**Computed gap between filled and empty levels, distance to the site's neighbours, substitution energy and change in volume per atom of yttrium-doped crystals**

The table lists 7 yttrium-doped crystals. For each, it gives the gap between filled and empty levels, distance to the site's neighbours, substitution energy and change in volume per atom. The values were calculated with r2SCAN+D3(BJ) in the unnamed code.

| crystal | crystal structure | defect | gap between filled and empty levels (eV) | mean distance to neighbours (Å) | substitution energy (eV) | change in volume (%) |
|---|---|---|---|---|---|---|
| SrO2 | Cmcm | Y-doped, cell of 36 atoms | 1.572 | 2.378 | −1.9 | −1.35 |
| ThBaBr6 | Pmma | Y-doped, cell of 32 atoms | 0.000 | 3.081 | 2.2 | −0.49 |
| Sb2Te3 | R-3m | Y-doped, cell of 35 atoms | 0.623 | 3.076 | −3.7 | 0.89 |
| Sc7InN8 | C2/m | Y-doped, cell of 48 atoms | 0.725 | 2.321 | 0.9 | 1.25 |
| InSe | P-6m2 | Y-doped, cell of 32 atoms | 0.867 | 2.788 | −1.5 | 1.62 |
| ScNbO4 | P2/c | Y-doped, cell of 24 atoms | 4.021 | 2.244 | −0.2 | 2.08 |
| MgZn2O3 | Pmm2 | Y-doped, cell of 48 atoms | 0.000 | 2.132 | −0.5 | 2.45 |

Distance to the site's neighbours and change in volume per atom tended to move in opposite directions. A larger distance to the site's neighbours usually came with a smaller change in volume per atom. The tendency failed for Y-doped Sb2Te3 and Y-doped SrO2. Y-doped Sb2Te3 had a larger distance to the site's neighbours (3.076 Å against 2.378 Å). But its change in volume per atom of 0.89 % was larger than the −1.35 % of Y-doped SrO2. The 3 crystals that contain oxygen had a mean distance to the site's neighbours of 2.251 Å. The others averaged 2.817 Å. All defects were neutral. Atoms were exchanged with the pure elements to get the energies.